Calculated outward shift of the neighbours and maximum shift of a host atom of point defects in crystals that contain palladium

This table holds calculated outward shift of the neighbours and maximum shift of a host atom for 9 point defects in crystals that contain palladium. The method is r2SCAN, and the program is the unnamed code.

| crystal | crystal structure | defect | mean outward shift of neighbours (Å) | max. shift of a host atom (Å) |
|---|---|---|---|---|
| CaNbPd6 | P4/mmm | Ca vacancy, cell of 31 atoms | -0.07 | 0.174 |
| Cd3Pd | Cu3Au type | Cd vacancy, cell of 31 atoms | -0.06 | 0.145 |
| NbCuPd6 | P4/mmm | Cu-on-Pd antisite (next to 4 Cu and 8 Pd), cell of 32 atoms | -0.02 | 0.035 |
| Pd9Sn2Bi | P4/mmm | Sn vacancy, cell of 23 atoms | -0.02 | 0.097 |
| AuPd2Te6 | P-31m | Te vacancy, cell of 26 atoms | 0.03 | 0.858 |
| LaScPd6 | P4/mmm | Sc-on-Pd antisite (next to 8 Pd and 4 Sc), cell of 32 atoms | 0.03 | 0.204 |
| KPd2O3 | R-3m | K vacancy, cell of 23 atoms | 0.05 | 0.068 |
| CoPdO2 | R-3m | Co vacancy, cell of 27 atoms | 0.11 | 0.116 |
| PdSnS | Pca2_1 | Sn-on-Pd antisite, cell of 24 atoms | 0.13 | 0.205 |

Outward shift of the neighbours ranges from -0.07 Å for the Ca vacancy in CaNbPd6 to 0.13 Å for the Sn-on-Pd antisite in PdSnS. In this table, maximum shift of a host atom and outward shift of the neighbours show no clear relation. The Sc-on-Pd antisite in LaScPd6 and the Sn-on-Pd antisite in PdSnS have nearly the same maximum shift of a host atom (0.204 Å and 0.205 Å) but clearly different outward shifts of the neighbours (0.03 Å and 0.13 Å).